For 7 films with (001) faces that contain sulfur the mean nearest-neighbour distance and ionisation energy were computed with LDA, using Quantum ESPRESSO 7.5, and the results are listed below.

\begin{tabular}{lrrrr}
\hline
crystal & crystal structure & film & mean nearest-neighbour distance (Å) & ionisation energy (eV) \\
\hline
Ti3S2O4(001) & – & 9 Å, S at the surface & 1.911 & 6.228 \\
FeS2(001) & – & 8 Å, S at the surface & 2.133 & 5.161 \\
Fe3Se2S4(001) & – & 8 Å, Se at the surface & 2.150 & 4.987 \\
ZrSO(001) & P2\_13 & 11.3 Å & 2.166 & 4.892 \\
SrS(001) & rock salt & 14.8 Å & 2.924 & 4.753 \\
Fe3Te2S4(001) & – & 8 Å, Te at the surface & 2.187 & 4.695 \\
PbS(001) & rock salt & 8.8 Å & 2.825 & 4.587 \\
\hline
\end{tabular}

On the whole, the ionisation energy goes down as the mean nearest-neighbour distance goes up: where the mean nearest-neighbour distance is larger, the ionisation energy is usually lower. SrS(001) and Fe3Te2S4(001) are a case where the trend breaks. Although SrS(001) has the larger mean nearest-neighbour distance, at 2.924 Å versus 2.187 Å, its ionisation energy is higher, at 4.753 eV versus 4.695 eV. The highest ionisation energy in the table belongs to Ti3S2O4(001) (6.228 eV), and the lowest to PbS(001) (4.587 eV).